### Volume per atom and lattice parameter c of crystals of space group P6_222 that contain silicon

This table covers 6 crystals of space group P6_222 that contain silicon. For each one it gives the volume per atom and lattice parameter c. We calculated these with PET-MAD-S 1.6, using UPET.

| crystal | volume per atom (Å³) | c (Å) |
|---|---|---|
| VSi2 | 12.4 | 6.302 |
| TaSi2 | 14.2 | 6.563 |
| MoSi2 | 13.2 | 6.575 |
| SiO2 | 13.7 | 5.538 |
| WSi2 | 13.3 | 6.604 |
| NbSi2 | 14.5 | 6.579 |

The largest lattice parameter c belongs to WSi2, with 6.604 Å. The smallest lattice parameter c belongs to SiO2, with 5.538 Å. In this table, the volume per atom and the lattice parameter c do not seem to be related. We can follow one element down its group: VSi2 6.302 Å, NbSi2 6.579 Å, TaSi2 6.563 Å. The lattice parameter c does not follow a single direction.